The table lists longitudinal speed of sound, Poisson's ratio and mean nearest-neighbour distance for 11 elemental crystals, calculated with optB88-vdW in CP2K.

| crystal | longitudinal speed of sound (km/s) | Poisson's ratio | mean nearest-neighbour distance (Å) |
|---|---|---|---|
| Te (P3_121) | 2.758 | 0.25 | 2.9239 |
| Au (fcc) | 3.059 | 0.44 | 2.9389 |
| Ag (fcc) | 3.584 | 0.36 | 2.9421 |
| Ta (bcc) | 4.133 | 0.35 | 2.8685 |
| Pd (fcc) | 4.511 | 0.37 | 2.7968 |
| Nb (bcc) | 4.790 | 0.45 | 2.8743 |
| W (bcc) | 5.125 | 0.29 | 2.7536 |
| Ir (fcc) | 5.431 | 0.24 | 2.7399 |
| Al (fcc) | 5.702 | 0.39 | 2.8657 |
| Rh (fcc) | 6.093 | 0.26 | 2.7188 |
| Mo (bcc) | 6.423 | 0.31 | 2.7387 |

In general, where the longitudinal speed of sound is higher, the mean nearest-neighbour distance is smaller. The tendency does not hold for Ag compared with Te. Although the longitudinal speed of sound of Ag is higher (3.584 km/s against 2.758 km/s), its mean nearest-neighbour distance, 2.9421 Å, is larger than the 2.9239 Å of Te. The comparison of Al with W gives a further deviation. Although the longitudinal speed of sound of Al is higher (5.702 km/s against 5.125 km/s), the mean nearest-neighbour distance of Al is larger (2.8657 Å against 2.7536 Å). The largest mean nearest-neighbour distance in the table belongs to Ag (2.9421 Å), the smallest to Rh (2.7188 Å).